# Sheets that contain sulfur, calculated mean nearest-neighbour distance, effective hole mass and band gap

This table holds calculated mean nearest-neighbour distance, effective hole mass and band gap for 6 sheets that contain sulfur. The method was PBE+D3(BJ), and the program was VASP.

```
crystal            form  mean nearest-neighbour distance (Å)  hole mass (mₑ)  band gap (eV)
In4TeSeS2  single layer                               2.5971            0.27          1.374
CdSnS2         2 layers                               2.5506            0.27          0.408
W3MoS8     single layer                               2.4077            0.45          1.831
HfS3           2 layers                               2.3333            0.48          1.031
AlInS3         3 layers                               2.3952            0.51          0.992
W4Se7S         2 layers                               2.4930            1.14          1.291
```

Sorting by mean nearest-neighbour distance does not sort the band gap in any clear way. The band gap spans from 0.408 eV for CdSnS2 to 1.831 eV for W3MoS8.